**Computed values for films that contain silicon: minimum direct gap, ionisation energy and surface energy relative to the bulk and H2**

The table below lists the minimum direct gap, ionisation energy and surface energy relative to the bulk and H2 of 7 films that contain silicon, all calculated with r2SCAN in VASP 6.6.1.

| crystal | crystal structure | film | minimum direct gap (eV) | ionisation energy (eV) | surface energy against bulk and H2 (J/m²) |
|---|---|---|---|---|---|
| Si3Ge(010) | Pmc2_1 | 13.4 Å, H-capped | 0.89 | 4.53 | 0.22 |
| Si3Sn(100) | P2/m | 11.4 Å, H-capped | 0.82 | 4.58 | 0.23 |
| Si3Ge2Sn(11-20) | P3m1 | 8.1 Å, H-capped | 1.44 | 4.73 | 0.17 |
| Si4GeSn(11-20) | P3m1 | 8.1 Å, H-capped | 1.41 | 4.79 | 0.12 |
| SiGe2(100) | Imma | 4.0 Å, H-capped | 2.38 | 5.09 | 0.25 |
| SiC(10-10) | wurtzite | 5.3 Å, H-capped | 4.00 | 5.25 | 0.01 |
| SiGe(0001) | P-6m2 | 6.5 Å, H-capped | 1.54 | 4.73 | 0.27 |

On the whole, the ionisation energy is higher where the minimum direct gap is larger. This is a tendency, not a strict law. Compare SiGe(0001) with Si4GeSn(11-20). The minimum direct gap is 1.54 eV for SiGe(0001) and 1.41 eV for Si4GeSn(11-20), so that of SiGe(0001) is larger. Even so, the ionisation energy of SiGe(0001), 4.73 eV, is lower than that of Si4GeSn(11-20), 4.79 eV. Of all the crystals in the table, SiC(10-10) has the highest ionisation energy, 5.25 eV, and Si3Ge(010) the lowest, 4.53 eV.